The elastic constant C13, volume per atom, shear modulus and elastic constant C11 listed here for 9 crystals that contain antimony are calculated values (PET-OMat-S, UPET 0.3.1).

```
crystal,structure,C13 (GPa),volume per atom (Å³),shear modulus (GPa),C11 (GPa)
Sn6SbAs3,R-3m,26,32.7,5.35,45
GaIn3Sb4,R3m,21,35.0,18.10,66
InAlSb2,P3m1,22,33.3,21.80,73
Al2GaIn2Sb5,R3m,22,32.6,22.52,75
Zr3Nb3SnSb,R3,100,20.6,26.88,152
Al3Ga3Sb5P,P3m1,23,28.6,28.00,88
AlSb,wurtzite,22,30.2,28.14,88
Ga2SbP,P-4m2,37,25.2,36.05,114
CdCo2Sb2P6O24,R-3,58,13.0,43.57,121
```

- No crystal in the table exceeds CdCo2Sb2P6O24 in shear modulus (43.57 GPa), and none falls below Sn6SbAs3 (5.35 GPa).
- A larger volume per atom generally goes with a lower shear modulus here, though not in every case.
- The tendency fails for AlSb compared with Zr3Nb3SnSb. Its volume per atom is larger (30.2 Å³ against 20.6 Å³), but its shear modulus is higher (28.14 GPa against 26.88 GPa).
- Averaged over the 3 crystals that contain phosphorus, the shear modulus is 35.87 GPa, against 20.46 GPa for the rest.

These results say nothing about whether every crystal listed can be made. Some have only been proposed on paper.